## Density, volume per atom and density of states near the Fermi level of crystals with the fluorite structure

The table lists density, volume per atom and density of states near the Fermi level for 11 crystals with the fluorite structure. All values were calculated with SCAN in VASP.

```
crystal  density (g/cm³)  volume per atom (Å³)  DOS within 0.2 eV of the Fermi level (states/eV per atom)
PtSn2              10.88                  22.0                                                        0.3
MoSi2               5.16                  16.3                                                        0.7
CdH2                5.91                  10.7                                                        0.3
TiH2                3.92                   7.0                                                        0.5
HfSi2               6.52                  19.9                                                        0.8
RuSi2               5.89                  14.8                                                        0.7
CoSi2               5.14                  12.4                                                        0.3
NiSi2               4.91                  13.0                                                        0.3
CoCu2               7.45                  13.8                                                        0.4
CoGe2               7.81                  14.5                                                        0.4
IrSn2              11.43                  20.8                                                        0.4
```

Where the volume per atom is larger, the density is usually higher as well. The trend is not followed by MoSi2 and CoCu2. The volume per atom of MoSi2 is larger (16.3 Å³, against 13.8 Å³ for CoCu2), while the density of MoSi2, at 5.16 g/cm³, is lower than the 7.45 g/cm³ of CoCu2. Densities are obtained by dividing the mean atomic mass (in u) by the volume per atom (in Å³) and multiplying by 1.6605, which gives g/cm³. PtSn2 has the largest volume per atom in the table, at 22.0 Å³. TiH2 has the smallest, at 7.0 Å³.